**Calculated lattice parameter a, maximum atomic spin moment, degree of spin polarisation near the Fermi level and Fermi velocity of crystals of the WC type**

The values in the table were not taken from experiment but calculated with PBE in the unnamed code: they gave the lattice parameter a, maximum atomic spin moment, degree of spin polarisation near the Fermi level and Fermi velocity of 7 crystals of the WC type.

```
crystal  a (Å)  max. spin moment of an atom (μB)  degree of spin polarisation (%)  mean Fermi velocity (×10⁵ m/s)
CoW       2.72                             0.599                            16.76                            3.47
CoRh      2.66                             1.994                            22.17                            3.59
DyEr      3.66                             4.790                            72.33                            0.66
ErY       3.64                             2.394                            66.55                            0.95
ErLu      3.56                             2.399                            67.16                            0.94
HfMn      3.06                             3.195                            12.35                            2.75
CoCu      2.50                             1.710                            65.35                            3.26
```

Reading down the column, we found the highest Fermi velocity for CoRh (3.59 ×10⁵ m/s) and the lowest Fermi velocity for DyEr (0.66 ×10⁵ m/s). As a rule, though not without exceptions, the crystals with the higher Fermi velocity were those with the smaller lattice parameter a. This did not hold for CoW and CoCu. Although the Fermi velocity was higher for CoW (3.47 ×10⁵ m/s) than for CoCu (3.26 ×10⁵ m/s), the lattice parameter a of CoW (2.72 Å) was larger than that of CoCu (2.50 Å).